Table of Drude plasma energy and formation energy for crystals of space group P-3m1

The table below lists the Drude plasma energy and formation energy of 8 crystals of space group P-3m1, calculated with PBEsol in the unnamed plane-wave code.

| crystal | Drude plasma energy (eV) | formation energy (eV/atom) |
|---|---|---|
| La3Sb2S | 2.8 | -1.56 |
| LiTiS2 | 3.9 | -1.53 |
| Zr2TaC3 | 5.1 | -0.88 |
| Al3Ni2 | 5.4 | -0.63 |
| Ga3Ni2 | 5.5 | -0.46 |
| AuPdSn2 | 6.9 | -0.39 |
| In3Ni2 | 5.2 | -0.20 |
| CuAuGe2 | 7.7 | 0.00 |

Of all entries, CuAuGe2 has the highest Drude plasma energy (7.7 eV) and La3Sb2S the lowest (2.8 eV). The Drude plasma energy and the formation energy tend to rise together: where the Drude plasma energy is higher, the formation energy is usually higher too. Compare Ga3Ni2 and In3Ni2: the Drude plasma energy is 5.5 eV for Ga3Ni2 and 5.2 eV for In3Ni2, so Ga3Ni2 has the higher Drude plasma energy. Its formation energy, however, is lower: -0.46 eV/atom against -0.20 eV/atom. The Drude plasma energy hardly separates Zr2TaC3 (5.1 eV) from In3Ni2 (5.2 eV). The formation energy does: -0.88 eV/atom against -0.20 eV/atom. The series Al3Ni2 5.4 eV, Ga3Ni2 5.5 eV, In3Ni2 5.2 eV varies only one element down a group of the periodic table. The Drude plasma energy does not move consistently in either direction.